### Lattice parameter a and band gap of crystals of space group P-4m2 that contain selenium

For 7 crystals of space group P-4m2 that contain selenium, the table gives the lattice parameter a and band gap as calculated with WC in SIESTA 5.4.2.

```
crystal,a (Å),band gap (eV)
Li2CrSe2,4.1751,0.00
Li2TaSe2,3.8232,0.00
HgCdSe2,4.3663,0.00
Li2NbSe2,4.1428,0.00
ZrHfSe4,4.5926,0.26
Ga3CuP2Se2,3.9059,0.42
MgZnSe2,4.1248,1.82
```

Of all entries, ZrHfSe4 has the largest lattice parameter a (4.5926 Å) and Li2TaSe2 the smallest lattice parameter a (3.8232 Å). No clear trend connects band gap with lattice parameter a in this table.

The WC band gaps should be read as underestimates, since they are usually smaller than measured.